## Calculation results for point defects in crystals that contain tungsten, defect formation energy and maximum shift of a host atom

The unnamed code was used with PBE to calculate the defect formation energy and maximum shift of a host atom of 10 point defects in crystals that contain tungsten. The table gives the results.

| crystal | crystal structure | defect | defect formation energy (eV) | max. shift of a host atom (Å) |
|---|---|---|---|---|
| TaW2MoN4 | P3m1 | W-on-Mo antisite, cell of 32 atoms | 0.22 | 0.018 |
| WMoSi2Ge2 | Cm | Ge-on-Si antisite (next to 5 Ge, 2 Mo and 3 W), cell of 36 atoms | 0.56 | 0.029 |
| HfW5N6 | P-31m | H interstitial, cell of 37 atoms | 1.82 | 0.098 |
| Ti3WO8 | Cmmm | Ti vacancy (site 1 of 2), cell of 23 atoms | 4.56 | 0.217 |
| W3Mo5N8 | Cm | N vacancy (site 5 of 6), cell of 31 atoms | 1.57 | 0.153 |
| Hf2TiWC4 | C2/m | Ti-on-Hf antisite, cell of 32 atoms | 0.18 | 0.047 |
| HfNbW2C3 | R3m | Nb vacancy, cell of 27 atoms | 4.74 | 0.264 |
| Tl2WCl6 | Fm-3m | H interstitial, cell of 37 atoms | 3.04 | 0.029 |
| Hf2W2C3 | R-3m | C vacancy (next to 3 Hf and 3 W), cell of 27 atoms | 1.29 | 0.105 |
| Ru6WMo | Amm2 | Ru vacancy (site 1 of 4), −4.5% biaxial strain in the (11-20) plane, cell of 31 atoms | 1.57 | 0.176 |

In defect formation energy, the Nb vacancy in HfNbW2C3 leads the table with 4.74 eV. The Ti-on-Hf antisite in Hf2TiWC4 comes last with 0.18 eV. Where the defect formation energy is higher, the maximum shift of a host atom is mostly larger too.

Check the H interstitial in Tl2WCl6 and the C vacancy in Hf2W2C3 for yourself. The H interstitial in Tl2WCl6 has the higher defect formation energy (3.04 eV, against 1.29 eV for the C vacancy in Hf2W2C3), yet its maximum shift of a host atom (0.029 Å) is smaller than that of the C vacancy in Hf2W2C3 (0.105 Å). Split the table in two. The 4 crystals that contain molybdenum average 0.98 eV in defect formation energy. The others average 2.60 eV. The defects considered are neutral. Energies use the pure elements as the source and sink of atoms.